**Effective electron mass and band gap, computed for crystals of space group Cm**

This table contains 17 crystals of space group Cm with their effective electron mass and band gap, calculated with LDA in SIESTA 5.4.2. Input structures: relaxed with PBE. Mean atomic masses are obtained from the formulas and are independent of the calculations.

```
crystal	mean atomic mass (u)	electron mass (mₑ)	band gap (eV)
Mg2Cd3HgTe6	113	0.1	0.70
MgZnCd2Te4	103	0.1	0.87
Ga5InP6	54	0.1	1.04
Bi2Sb2Te5Se	138	0.1	0.40
AlGa4InN6	42	0.2	1.64
ScAlIn2N4	45	0.2	1.22
AlGaIn2O6	42	0.2	1.16
Ga3InO6	42	0.2	1.48
MgZn2O3	34	0.2	1.49
ScGa2InO6	40	0.3	1.75
AlGa3O6	33	0.3	2.26
YSc2AlN4	33	0.3	0.32
Al2GaBN4	24	0.4	3.25
HfZnO3	58	0.4	2.84
Y3AlO6	39	0.5	3.37
Sc2AlInN4	36	0.5	1.19
YAlGaN3	38	0.6	2.29
```

Effective electron mass and band gap tend to rise together across the table. Sc2AlInN4 departs from the tendency relative to ScGa2InO6: effective electron mass 0.5 mₑ against 0.3 mₑ, band gap 1.19 eV against 1.75 eV. Its band gap is thus smaller although its effective electron mass is larger. The tendency also fails for YSc2AlN4 relative to Ga5InP6. With effective electron mass values of 0.3 mₑ and 0.1 mₑ, YSc2AlN4 has the larger effective electron mass, whereas its band gap of 0.32 eV is smaller than the value of 1.04 eV for Ga5InP6. Band gap ranges from 0.32 eV for YSc2AlN4 to 3.37 eV for Y3AlO6.